Net spin moments per atom across crystals that contain vanadium

For this table we took 7 crystals that contain vanadium and ran PBE calculations in GPAW to get their net spin moments per atom. The structures we used had already been relaxed with PBEsol, a different method from the one used here. Mean atomic mass was taken straight from the formula rather than from the calculations.

\begin{tabular}{lrrr}
\hline
crystal & structure & net moment per atom (μB) & mean atomic mass (u) \\
\hline
VPd3 & I4/mmm & 0.111 & 93 \\
V3Mn3Sn2 & P-6m2 & 0.447 & 69 \\
Rb2VAsP & Immm & 0.404 & 66 \\
Hf2NbVO8 & Cmm2 & 0.167 & 52 \\
HfVO4 & P2\_1/c & 0.167 & 49 \\
VMnB & Fmmm & 0.098 & 39 \\
Li2VSeS & Cmm2 & 0.485 & 35 \\
\hline
\end{tabular}

Put side by side, mean atomic mass and net spin moment per atom showed no clear relation for these crystals. Of all the crystals, Li2VSeS had the largest net spin moment per atom, 0.485 μB, and VMnB had the smallest net spin moment per atom, 0.098 μB.